## Table of band gap and lattice parameter a for crystals of space group P-4m2 that contain phosphorus

We calculated the band gap and lattice parameter a of 6 crystals of space group P-4m2 that contain phosphorus with rSCAN as implemented in GPAW 26.7.0, and the values are collected in the table. The mean atomic mass was not calculated but followed directly from the formula of each crystal.

```
crystal  band gap (eV)  mean atomic mass (u)   a (Å)
GaBP2              0.6                 35.62  3.4964
GaAlP2             1.9                 39.66  3.8741
Al2AsP             1.6                 39.96  3.9417
B2SbP              0.7                 43.59  3.4390
Ga2AsP             1.5                 61.34  3.9439
In2AsP             0.5                 83.88  4.2389
```

With 4.2389 Å, In2AsP showed the largest lattice parameter a of all entries. At the other end, the lattice parameter a of B2SbP was 3.4390 Å. The lattice parameter a tended to be larger where the mean atomic mass was higher, with some exceptions. Compared with GaAlP2, B2SbP had a higher mean atomic mass (43.59 u against 39.66 u) but a smaller lattice parameter a (3.4390 Å against 3.8741 Å), contrary to the trend. The 3 crystals that contain arsenic had a mean lattice parameter a of 4.0415 Å, compared with 3.6032 Å for the remainder. Moving down the group gave a continuous increase in the lattice parameter a (Al2AsP 3.9417 Å, Ga2AsP 3.9439 Å, In2AsP 4.2389 Å).